The net spin moments per atom shown for the following 17 crystals of four elements were obtained by calculation, with HSE06 as the method and the unnamed code as the code. Structural relaxation was done beforehand, with PBE. The mean atomic mass is not a result of the calculations. It follows directly from the formula.

| crystal | mean atomic mass (u) | net moment per atom (μB) |
|---|---|---|
| KBa3Ru2O9 (P6_3/mmc) | 53 | 0.333 |
| Sr2TiRuO6 (I4/m) | 42 | 0.200 |
| TiRuPb2O6 (I4/m) | 66 | 0.200 |
| ZnCdCu2F8 (I422) | 38 | 0.167 |
| Nb2VWO8 (C2/m) | 46 | 0.289 |
| ZrFe2WO8 (Amm2) | 43 | 0.833 |
| Rb3KNi2O4 (Amm2) | 48 | 0.400 |
| ScRu2BiO6 (R3) | 55 | 0.200 |
| Ba2CoMoO6 (Fm-3m) | 53 | 0.300 |
| FeAuTeO (Cmme) | 99 | 0.000 |
| ZrTi3CrN5 (I4mm) | 36 | 0.230 |
| La4NiPdO8 (C2/m) | 61 | 0.143 |
| TiVW2O8 (Immm) | 50 | 0.247 |
| ZrTi2VO8 (C222) | 30 | 0.083 |
| Ce2ZrZnO6 (Fm-3m) | 53 | 0.200 |
| Li2TiCoO4 (P1) | 23 | 0.375 |
| Na4CrPtF12 (R-3m) | 32 | 0.111 |

The largest net spin moment per atom in the table belongs to ZrFe2WO8, at 0.833 μB, and the smallest to FeAuTeO, at 0.000 μB. No clear trend links the net spin moment per atom to the mean atomic mass in the data shown. Of the crystals listed, 3 contain tungsten. Their mean net spin moment per atom is 0.456 μB, compared with 0.210 μB for the others.